CP2K 2026.2 was used with PBE to calculate density and volume per atom. The calculations cover 8 crystals of space group Pmn2_1. The table below gives the results. Mean atomic masses are taken from the chemical formulas. They are not outputs of the calculations.

```
crystal     mean atomic mass (u)  density (g/cm³)  volume per atom (Å³)
ScNbO4                      33.6            4.728                 11.82
FeCoB2                      34.1            7.188                  7.88
NiMoSi2                     52.7            6.816                 12.84
CuSeS                       58.2            5.222                 18.50
Ti2Ni2SiSn                  60.0            6.563                 15.18
IrPS                        85.1            8.930                 15.82
PdPtSi2                     89.4            9.725                 15.27
NbIrS                      105.7            9.523                 18.44
```

Sorting by mean atomic mass gives a rough picture of the volume per atom. Crystals with a higher mean atomic mass mostly also have a larger volume per atom. PdPtSi2 and CuSeS are an example of an exception. Although the mean atomic mass of PdPtSi2 is higher, at 89.4 u against 58.2 u, its volume per atom is smaller, at 15.27 Å³ against 18.50 Å³.

Of all crystals in the table, CuSeS has the largest volume per atom, with 18.50 Å³. FeCoB2 has the smallest, with 7.88 Å³. Consider the 3 crystals that contain sulfur. Their volume per atom averages 17.59 Å³. The remaining crystals average 12.60 Å³.